Calculated minimum optical phonon frequency and volume per atom of crystals of space group R-3c

The table below lists the minimum optical phonon frequency and volume per atom of 7 crystals of space group R-3c, calculated with r2SCAN in VASP 6.6.1. The column for mean atomic mass is computed from the formula of each crystal and is independent of the method used.

| crystal | mean atomic mass (u) | min. optical phonon at Γ (cm⁻¹) | volume per atom (Å³) |
|---|---|---|---|
| La2O3 | 65 | 111 | 17.566 |
| TeO3 | 44 | 229 | 11.482 |
| YAlO3 | 33 | 40 | 10.088 |
| VBO3 | 22 | 251 | 8.978 |
| CrBO3 | 22 | 272 | 8.672 |
| Al2O3 | 20 | 312 | 8.479 |
| AlH3 | 8 | 332 | 8.303 |

As a rule, the crystals whose minimum optical phonon frequency is higher are those whose volume per atom is smaller. The tendency is not without exceptions. The tendency does not hold for La2O3 and YAlO3: with 111 cm⁻¹ the minimum optical phonon frequency of La2O3 is higher than the 40 cm⁻¹ of YAlO3, while the volume per atom of La2O3, 17.566 Å³, is larger than that of YAlO3, 10.088 Å³. At the two ends of the range in minimum optical phonon frequency are YAlO3, with 40 cm⁻¹, and AlH3, with 332 cm⁻¹.